## Computed static permittivity, effective electron mass, refractive index and density across crystals that contain gallium

Here are static permittivity, effective electron mass, refractive index and density for 7 crystals that contain gallium. Every value was calculated with PBE, using VASP.

```
crystal	structure	static relative permittivity	electron mass (mₑ)	long-wavelength refractive index	density (g/cm³)
GaAlN2	P-4m2	9.6	0.239	2.29	4.624
GaAlN2	Cm	9.7	0.234	2.27	4.626
Al2GaInN4	Pm	10.5	0.208	2.39	5.032
YAl3Ga2N6	P3m1	11.2	0.236	2.40	4.476
Ga3BP4	P-43m	12.8	0.282	3.32	3.910
ScGaBi2O6	R3	40.1	0.623	2.46	7.809
ScGaN2	C2/m	132.0	0.419	3.13	5.511
```

Crystals with a larger effective electron mass mostly have a higher static permittivity as well, though not in every case. Not every crystal follows the trend. For GaAlN2 (P-4m2) the effective electron mass is 0.239 mₑ, larger than the 0.208 mₑ of Al2GaInN4, and still its static permittivity (9.6) is lower than that of Al2GaInN4 (10.5).

Averaged over the 4 crystals that contain aluminium, the effective electron mass is 0.229 mₑ, compared with 0.441 mₑ for the rest. Of all entries, ScGaBi2O6 shows the largest effective electron mass, 0.623 mₑ, and Al2GaInN4 the smallest, 0.208 mₑ.